Maximum shift of a host atom, defect formation energy and outward shift of the neighbours for gallium vacancies in crystals that contain arsenic

The maximum shift of a host atom, defect formation energy and outward shift of the neighbours below were calculated for 15 gallium vacancies in crystals that contain arsenic with r2SCAN, using the unnamed code.

```
crystal,crystal structure,defect,max. shift of a host atom (Å),defect formation energy (eV),mean outward shift of neighbours (Å)
Al5Ga3AsP7,R3m,"Ga vacancy (site 2 of 3), cell of 47 atoms",0.11,5.101,-0.096
Ga4AsP3,Amm2,"Ga vacancy (next to 4 P), cell of 31 atoms",0.06,4.698,-0.032
Ga3AsP2,P3m1,"Ga vacancy (next to 4 P), cell of 23 atoms",0.13,4.479,-0.026
Ga2AsP,P-4m2,"Ga vacancy, cell of 31 atoms",0.26,4.328,-0.147
GaInAsP,Pmm2,"Ga vacancy (site 2 of 3), cell of 23 atoms",0.13,4.288,-0.062
Ga3As2P,I-4m2,"Ga vacancy (next to 2 As and 2 P), cell of 29 atoms",0.25,4.232,-0.162
Ga6As3P2N,Cm,"Ga vacancy (site 2 of 6), cell of 35 atoms",0.37,4.162,0.367
Ga3InAs4,Amm2,"Ga vacancy (site 2 of 2), cell of 31 atoms",0.22,3.709,-0.149
GaInAs2,Amm2,"Ga vacancy (site 2 of 2), cell of 31 atoms",0.26,3.698,-0.154
AlGaBAs3,P3m1,"Ga vacancy, cell of 23 atoms",0.26,3.123,-0.181
Ga3InSb2As2,Pmm2,"Ga vacancy (site 1 of 2), cell of 31 atoms",0.52,2.697,-0.251
Ga2SbAs,P-4m2,"Ga vacancy, cell of 31 atoms",0.47,2.639,-0.273
Ga2In2Sb3As,Cm,"Ga vacancy (next to 4 Sb), cell of 31 atoms",0.45,2.453,-0.295
Ga3InSb3As,Amm2,"Ga vacancy (next to 2 As and 2 Sb), cell of 31 atoms",0.26,2.259,-0.126
Ga3In3SbAs5,P3m1,"Ga vacancy (site 2 of 3), cell of 35 atoms",2.16,1.366,-0.511
```

Outward shift of the neighbours ranges from -0.511 Å for the Ga vacancy in Ga3In3SbAs5 to 0.367 Å for the Ga vacancy in Ga6As3P2N. A larger outward shift of the neighbours tends to go with a higher defect formation energy. Compare the Ga vacancy in Ga6As3P2N with the Ga vacancy in Al5Ga3AsP7. With 0.367 Å, the Ga vacancy in Ga6As3P2N has the larger outward shift of the neighbours (against -0.096 Å), yet its defect formation energy of 4.162 eV is lower than the 5.101 eV of the Ga vacancy in Al5Ga3AsP7. Mean outward shift of the neighbours: -0.291 Å for the 5 crystals that contain antimony, -0.064 Å for the rest.